### The maximum atomic spin moment and mean nearest-neighbour distance of crystals that contain iron

Below, the maximum atomic spin moment and mean nearest-neighbour distance of 13 crystals that contain iron are shown. These values were obtained from PBEsol calculations in VASP 6.6.1. The mean atomic mass is fixed by the formula. It is not obtained from the calculations.

| crystal | structure | max. spin moment of an atom (μB) | mean atomic mass (u) | mean nearest-neighbour distance (Å) |
|---|---|---|---|---|
| Fe3NiB4 | Pmn2_1 | 1.14 | 34 | 1.95 |
| Fe2Si | P6_3/mmc | 2.04 | 47 | 2.32 |
| Mg2MnFeO6 | P4/mmm | 2.60 | 26 | 1.98 |
| FeNi3 | Fm-3m | 2.77 | 58 | 2.40 |
| MnFeCo3Pd3 | P2/m | 3.36 | 76 | 2.56 |
| Fe2S3O12 | R-3 | 4.05 | 24 | 1.54 |
| FeCoNiPt | Cm | 2.71 | 92 | 2.51 |
| Fe6Co4NiPt | C2/m | 2.63 | 69 | 2.44 |
| Ca3FeN3 | P6_3/m | 1.70 | 31 | 2.05 |
| Fe2Co3 | C2/m | 2.45 | 58 | 2.45 |
| Nd2FeIrO6 | P4/mmm | 3.10 | 63 | 2.07 |
| Fe2N | P-31m | 1.38 | 42 | 1.89 |
| FeW | CsCl type | 1.70 | 120 | 2.58 |

When the crystals are compared, a larger mean nearest-neighbour distance is usually matched by a higher mean atomic mass. Against this tendency, the mean atomic mass of Mg2MnFeO6 (26 u) is lower than that of Fe2N (42 u), although Mg2MnFeO6 has a larger mean nearest-neighbour distance (1.98 Å against 1.89 Å). MnFeCo3Pd3 and FeW have nearly the same mean nearest-neighbour distance: 2.56 Å and 2.58 Å. Their mean atomic mass differs clearly, 76 u against 120 u. At the top of the range in mean nearest-neighbour distance stands FeW, with 2.58 Å. At the bottom stands Fe2S3O12, with 1.54 Å. Whether each of these crystals can actually be made is not shown by such calculations. Some are known only on paper.